Calculated values for crystals of space group R-3m, Young's modulus and elastic constant C13

For 10 crystals of space group R-3m we calculated the Young's modulus and elastic constant C13 with PET-OMAD-S+D3(BJ), using UPET 0.3.1. The results are collected in the table below.

\begin{tabular}{lrr}
\hline
crystal & Young's modulus (GPa) & C13 (GPa) \\
\hline
Sc3In2N5 & 320.53 & 102.06 \\
Hf3Ge3N8 & 316.81 & 120.39 \\
ScGaN2 & 280.74 & 110.87 \\
Y2Al3In3N8 & 275.52 & 98.08 \\
GaInN2 & 270.33 & 103.32 \\
YInN2 & 238.02 & 94.59 \\
LaOF & 205.85 & 87.53 \\
Sb2Se3 & 60.13 & 38.47 \\
Sb2S3 & 58.56 & 34.75 \\
MgCl2 & 33.30 & 10.88 \\
\hline
\end{tabular}

Of the crystals listed, Sc3In2N5 has the highest Young's modulus (320.53 GPa) and MgCl2 has the lowest Young's modulus (33.30 GPa). The table shows a positive tendency between elastic constant C13 and Young's modulus. A higher elastic constant C13 mostly comes with a higher Young's modulus.

ScGaN2 and Sc3In2N5 go against this tendency. The elastic constant C13 of ScGaN2 (110.87 GPa) is higher than that of Sc3In2N5 (102.06 GPa), yet its Young's modulus (280.74 GPa) is lower than the Young's modulus of Sc3In2N5 (320.53 GPa). The 6 crystals that contain nitrogen have a mean Young's modulus of 283.66 GPa. The others average 89.46 GPa.